### Minimum optical phonon frequency and maximum zone-centre phonon frequency without LO shift for a set of crystals that contain phosphorus

In this example we computed the minimum optical phonon frequency and maximum zone-centre phonon frequency without LO shift of 6 crystals that contain phosphorus. Every calculation used r2SCAN+D4 and was run in VASP.

| crystal | structure | min. optical phonon at Γ (cm⁻¹) | max. phonon at Γ, no LO shift (cm⁻¹) |
|---|---|---|---|
| AlB2AsP2 | I-4m2 | 156.7 | 709.5 |
| AlP | wurtzite | 111.5 | 444.4 |
| Ga2AsP | P-4m2 | 110.1 | 357.5 |
| AlInP2 | P3m1 | 79.8 | 423.9 |
| InP | wurtzite | 55.2 | 336.4 |
| GaP | wurtzite | 47.2 | 380.9 |

Looking down the minimum optical phonon frequency column, we found the largest value for AlB2AsP2 (156.7 cm⁻¹) and the smallest for GaP (47.2 cm⁻¹). Next we compared the minimum optical phonon frequency with the maximum zone-centre phonon frequency without LO shift. Crystals with a higher minimum optical phonon frequency mostly had a higher maximum zone-centre phonon frequency without LO shift as well, though not in every case. The trend breaks for Ga2AsP and AlInP2. Although the minimum optical phonon frequency of Ga2AsP is higher (110.1 cm⁻¹, compared with 79.8 cm⁻¹ for AlInP2), the maximum zone-centre phonon frequency without LO shift of Ga2AsP is lower (357.5 cm⁻¹, compared with 423.9 cm⁻¹). In the series AlP 111.5 cm⁻¹, GaP 47.2 cm⁻¹, InP 55.2 cm⁻¹, only one element changed, each time to the next one down the same group. The minimum optical phonon frequency did not change in one direction throughout. It was also useful to average by group. For the 3 crystals that contain aluminium, the mean minimum optical phonon frequency came to 116.0 cm⁻¹, compared with 70.8 cm⁻¹ for the remaining crystals.